A comparison of band gap, formation energy and mean nearest-neighbour distance across crystals that contain bismuth

Listed below are 21 crystals that contain bismuth, each with its band gap, formation energy and mean nearest-neighbour distance, all calculated with optB88-vdW as implemented in VASP. These calculations leave open whether each crystal can be prepared. Some of the structures considered are known only on paper.

```
crystal,band gap (eV),formation energy (eV/atom),mean nearest-neighbour distance (Å)
NaBiO2 (P4mm),1.0,-1.4339,2.257
BiSeS (C2/m),0.7,-0.3762,2.566
GeBi3SbS7 (P3m1),0.6,-0.4652,2.760
GeBi3SbTe7 (P3m1),0.4,-0.1961,3.085
GeBi2Te4 (R3m),0.4,-0.1822,3.052
GeBi3SbSe7 (P3m1),0.2,-0.3559,2.887
ZnBiAsSe (R3m),0.2,-0.2397,2.575
Ba2AgAuBi2 (P-3m1),0.0,-0.7877,3.144
GaBiN2 (R-3m),0.0,0.4097,2.304
CuBiO2 (P4mm),0.0,-0.9117,2.131
BaAuBi (P6_3/mmc),0.0,-0.8644,3.143
BaAgBi (P6_3/mmc),0.0,-0.7202,3.160
LiSnBi (half-Heusler),0.0,-0.1063,3.157
Ba2AgAuBi2 (P-6m2),0.0,-0.7921,3.148
NiCu2Bi (Heusler),0.0,0.3050,2.737
GeBiSbS4 (I-4m2),0.0,-0.3500,2.757
AuBiO2 (P4mm),0.0,-0.5245,2.318
GeBiSbSe4 (I-4m2),0.0,-0.2179,2.865
GeBiSbTe4 (I-4m2),0.0,-0.0406,3.052
MgBi2O6 (C2/m),0.0,-1.3219,2.044
NbBiCl (P3m1),0.0,-0.5310,2.722
```

- The mean nearest-neighbour distance is largest for BaAgBi, at 3.160 Å, and smallest for MgBi2O6, at 2.044 Å.
- Within this set of crystals, the formation energy does not appear to depend on the mean nearest-neighbour distance in any systematic way.
- For BaAuBi and LiSnBi the mean nearest-neighbour distance is practically the same (3.143 Å and 3.157 Å), whereas the formation energy is not (-0.8644 eV/atom and -0.1063 eV/atom).
- A regular increase in the mean nearest-neighbour distance is seen when a single element is replaced by heavier members of its group: GeBiSbS4 2.757 Å, GeBiSbSe4 2.865 Å, GeBiSbTe4 3.052 Å.